Computed formation energy, Fermi velocity and band gap of crystals that contain nitrogen

Here you find 6 crystals that contain nitrogen. For each of them, the formation energy, Fermi velocity and band gap were calculated with PW91 in GPAW, and the table shows the results.

```
crystal,structure,formation energy (eV/atom),mean Fermi velocity (×10⁵ m/s),band gap (eV)
WN,WC type,-0.120,7.0,0.000
MoN,WC type,-0.352,6.1,0.000
HfTaCN,P3m1,-1.085,4.8,0.000
HfNbCN,P3m1,-1.090,4.7,0.000
ZrHfCN,P3m1,-1.243,5.1,0.000
ZrTiN2,P-6m2,-1.642,4.1,0.000
```

If you compare the formation energy and the Fermi velocity column, you will see that a higher formation energy mostly goes with a higher Fermi velocity. Not every pair fits. Take HfTaCN (formation energy −1.085 eV/atom, Fermi velocity 4.8 ×10⁵ m/s) and ZrHfCN (formation energy −1.243 eV/atom, Fermi velocity 5.1 ×10⁵ m/s): HfTaCN has the higher formation energy, yet its Fermi velocity is lower. With −0.120 eV/atom, the formation energy of WN is the highest in this table. The formation energy of ZrTiN2, −1.642 eV/atom, is the lowest. Whether all of these crystals can be made is not something these calculations can show. Some exist only as computed structures.